This table gathers effective hole mass and minimum direct gap for 9 crystals of space group I-4. All of them came from SCAN calculations run in VASP 6.6.1. All crystal structures had been relaxed beforehand using r2SCAN.

| crystal | hole mass (mₑ) | minimum direct gap (eV) |
|---|---|---|
| MgCdSn2P4 | 0.25 | 1.2 |
| MgCdGe2P4 | 0.27 | 1.7 |
| In2HgS4 | 0.42 | 1.5 |
| Ga2HgS4 | 0.45 | 1.9 |
| ZnGa2S4 | 0.48 | 2.9 |
| Al2HgS4 | 1.58 | 2.5 |
| ScHf2TaO8 | 1.74 | 4.4 |
| YHf2TaO8 | 1.87 | 4.4 |
| LuHf2TaO8 | 1.94 | 4.4 |

Where the minimum direct gap was larger, the effective hole mass was usually larger too. Not every pair followed this tendency. MgCdGe2P4 had the larger minimum direct gap (1.7 eV against 1.5 eV for In2HgS4), yet its effective hole mass was smaller: 0.27 mₑ against 0.42 mₑ. Averaged over the 3 crystals that contain tantalum, the minimum direct gap came to 4.4 eV. For the others it was 1.9 eV.